We take 15 crystals of space group Pmmm that contain molybdenum and compare their formation energy and lattice parameter a, calculated with PET-OMat-S using UPET.

| crystal | formation energy (eV/atom) | a (Å) |
|---|---|---|
| AlNiCuMo | -0.047 | 3.69 |
| Co3Ni3Mo2 | 0.023 | 3.52 |
| ZrTi2MoSi4 | -0.398 | 3.56 |
| Zr2TiMoB8 | -0.836 | 3.11 |
| MnMoB4 | -0.275 | 3.04 |
| Ti6NbCu4Mo | -0.063 | 3.19 |
| Zr2MnMoB8 | -0.614 | 3.10 |
| ZrNbMo2Si4 | -0.220 | 3.47 |
| NbCoRuMo | 0.005 | 3.69 |
| Ti3MoSi4 | -0.427 | 3.50 |
| Li5MoAsPN | -0.518 | 3.97 |
| VNi4Mo | -0.158 | 2.59 |
| TaNbAl12Mo2 | -0.329 | 3.82 |
| TiCoRuMo | -0.120 | 3.42 |
| NiCuIrMo | 0.082 | 3.68 |

There is no clear pattern between lattice parameter a and formation energy across these crystals. The lattice parameter a spans from VNi4Mo, at 2.59 Å, to Li5MoAsPN, at 3.97 Å.